Below are 6 crystals that contain hydrogen. The band gaps shown for them are LDA results from VASP. Before these calculations, the crystal structures had been relaxed. The method for that was r2SCAN+rVV10. One column is different. The mean atomic mass comes from the formula, not from the calculations.

```
crystal     structure  band gap (eV)  mean atomic mass (u)
SnHCl2         P2_1/c          3.092                 47.65
SiHCl2         P2_1/c          4.297                 25.00
PbHCl2         P2_1/c          0.640                 69.78
H2C9S2I2N2        P-1          1.342                 26.83
HCCl2          P2_1/c          4.957                 20.98
H2SeC6S2I2        P-1          0.000                 36.23
```

The mean atomic mass and the band gap tend to go opposite ways. A higher mean atomic mass usually comes with a smaller band gap. There can be exceptions. Not every pair follows this. For SnHCl2, the mean atomic mass is 47.65 u, above the 26.83 u of H2C9S2I2N2. But the band gap of SnHCl2 is 3.092 eV, which is larger than the 1.342 eV of H2C9S2I2N2.